**Crystals of space group P4mm: density and volume per atom**

Using the unnamed code with PBEsol, we calculated the density and volume per atom for 10 crystals of space group P4mm. The table shows what came out. Unlike the other columns, the mean atomic mass is not calculated here but taken from the formula.

| crystal | density (g/cm³) | mean atomic mass (u) | volume per atom (Å³) |
|---|---|---|---|
| LaPt3Si | 13.7 | 150.4 | 18.29 |
| BiS | 9.2 | 120.5 | 21.84 |
| PbS | 8.7 | 119.6 | 22.92 |
| SnSe | 6.2 | 98.8 | 26.27 |
| SrFe3 | 6.6 | 63.8 | 16.01 |
| BaSi3 | 4.3 | 55.4 | 21.50 |
| Sc3Al | 3.2 | 40.5 | 20.93 |
| KNbO3 | 4.7 | 36.0 | 12.82 |
| NaCl | 2.4 | 29.2 | 20.49 |
| MgO | 3.6 | 20.2 | 9.36 |

- On the whole, the mean atomic mass goes up with the density: where the density is higher, the mean atomic mass tends to be higher too.
- Not every pair fits. SrFe3 has a density of 6.6 g/cm³ and SnSe one of 6.2 g/cm³, so the density of SrFe3 is higher, but the mean atomic mass of SrFe3 is lower: 63.8 u, compared with 98.8 u for SnSe.
- It may seem odd that SnSe is less dense than SrFe3 while its atoms are heavier. The explanation is the volume per atom, which is 26.27 Å³ for SnSe and 16.01 Å³ for SrFe3. Because density is the mean atomic mass divided by this volume, the larger room per atom decides the comparison.
- The density spans from 2.4 g/cm³ for NaCl to 13.7 g/cm³ for LaPt3Si.